The values in the table below are the distance to the site's neighbours, change in volume per atom and maximum gap near the Fermi level of 7 lanthanum-doped crystals that contain hydrogen, calculated with PBEsol using VASP.

```json
[
  {"crystal": "CaHF", "crystal structure": "half-Heusler", "defect": "La-doped, cell of 24 atoms", "mean distance to neighbours (Å)": 2.4129, "change in volume (%)": 3.05, "max. gap near the Fermi level (eV)": 3.6},
  {"crystal": "LuH3O3", "crystal structure": "P6_3", "defect": "La-doped, cell of 28 atoms", "mean distance to neighbours (Å)": 2.6396, "change in volume (%)": 5.58, "max. gap near the Fermi level (eV)": 3.7},
  {"crystal": "YH3O3", "crystal structure": "P6_3", "defect": "La-doped, cell of 28 atoms", "mean distance to neighbours (Å)": 2.5683, "change in volume (%)": 4.18, "max. gap near the Fermi level (eV)": 4.0},
  {"crystal": "CaH2CClO3", "crystal structure": "C2/m", "defect": "La-doped, cell of 32 atoms", "mean distance to neighbours (Å)": 2.4904, "change in volume (%)": 2.31, "max. gap near the Fermi level (eV)": 3.1},
  {"crystal": "Ba2H3NO6", "crystal structure": "P-62m", "defect": "La-doped, cell of 24 atoms", "mean distance to neighbours (Å)": 2.7084, "change in volume (%)": -6.75, "max. gap near the Fermi level (eV)": 3.1},
  {"crystal": "SrH2", "crystal structure": "Pnma", "defect": "La-doped, cell of 24 atoms", "mean distance to neighbours (Å)": 2.4605, "change in volume (%)": -0.72, "max. gap near the Fermi level (eV)": 2.6},
  {"crystal": "BaH2", "crystal structure": "Pnma", "defect": "La-doped, cell of 24 atoms", "mean distance to neighbours (Å)": 2.4812, "change in volume (%)": -4.00, "max. gap near the Fermi level (eV)": 2.3}
]
```

The maximum gap near the Fermi level follows the change in volume per atom fairly well, in the sense that crystals whose change in volume per atom is larger mostly have a larger maximum gap near the Fermi level too. La-doped SrH2 and La-doped Ba2H3NO6 go against the trend. With a change in volume per atom of -0.72 %, La-doped SrH2 lies above La-doped Ba2H3NO6 at -6.75 %, while its maximum gap near the Fermi level is smaller, at 2.6 eV against 3.1 eV. The 4 crystals that contain oxygen have a mean maximum gap near the Fermi level of 3.5 eV, while the others average 2.8 eV.